## Table of effective hole mass, minimum direct gap, formation energy and effective electron mass: crystals of space group I-42m that contain oxygen

The table lists the effective hole mass, minimum direct gap, formation energy and effective electron mass of 13 crystals of space group I-42m that contain oxygen, calculated with PBEsol in VASP 6.6.1.

```
crystal    hole mass (mₑ)  minimum direct gap (eV)  formation energy (eV/atom)  electron mass (mₑ)
BeCd3O4             1.512                    0.378                       -1.41               0.104
SrAl2SnO6           1.153                    0.893                       -2.58               0.310
GeSn3O8             6.589                    1.025                       -1.66               0.143
Zn2AgBO4            1.420                    1.244                       -1.53               0.273
RbYSn2O6            1.199                    1.472                       -2.13               0.306
KYSn2O6             1.181                    1.681                       -2.17               0.314
LiHf2SbO6           1.392                    1.789                       -2.65               0.478
NaHf2SbO6           1.666                    1.833                       -2.68               0.477
RbScTi2O6           1.067                    1.948                       -2.91               1.284
KHf2BiO6            1.496                    2.444                       -2.76               0.448
SrSc2ZrO6           1.077                    2.832                       -3.30               5.958
SrCaHf2O6           0.934                    4.186                       -3.48               0.826
CaLi2SiO4           2.198                    5.816                       -2.78               0.488
```

The formation energy ranges from -3.48 eV/atom for SrCaHf2O6 to -1.41 eV/atom for BeCd3O4. Crystals with a larger effective electron mass mostly have a lower formation energy. Compare LiHf2SbO6 with KHf2BiO6: the effective electron mass is 0.478 mₑ against 0.448 mₑ, while the formation energy is -2.65 eV/atom against -2.76 eV/atom, so LiHf2SbO6 has the higher formation energy despite the larger effective electron mass. The 3 crystals that contain strontium have a mean formation energy of -3.12 eV/atom, the others one of -2.27 eV/atom.